Listed in the table are the elastic constant C11 and elastic constant C33 of 10 crystals that contain gallium, computed with SevenNet-l3i5 using the SevenNet code. The mean atomic mass in the table is not a calculated result. It follows directly from the chemical formula.

```
crystal,C11 (GPa),C33 (GPa),mean atomic mass (u)
Ga3InCu4O8 (P-3m1),192.1,427.94,44
Mg2Ga3InO8 (R-3m),249.3,284.58,36
MgScGa3CdO8 (R3m),237.1,263.05,37
ScGaO3 (R32),310.7,261.31,33
Zr3GaMo3Sn (R3),212.7,223.39,94
LuGa2BiO6 (P-3m1),218.1,221.54,62
Sc2GaInS6 (P-3m1),85.9,121.61,47
Al4GaAs5 (R3m),109.8,117.00,55
Ga2SbAs (P-4m2),82.7,71.85,84
GaInSb2 (P-4m2),56.3,46.19,107
```

Ga3InCu4O8 stands out with the highest elastic constant C33 in the table (427.94 GPa), while the lowest elastic constant C33 belongs to GaInSb2 (46.19 GPa). Crystals with a higher elastic constant C33 tend to have a higher elastic constant C11 as well, although the trend is not strict. One exception is worth pointing out: Ga3InCu4O8 has a higher elastic constant C33 than ScGaO3 (427.94 GPa against 261.31 GPa), but its elastic constant C11 is lower, 192.1 GPa compared with 310.7 GPa.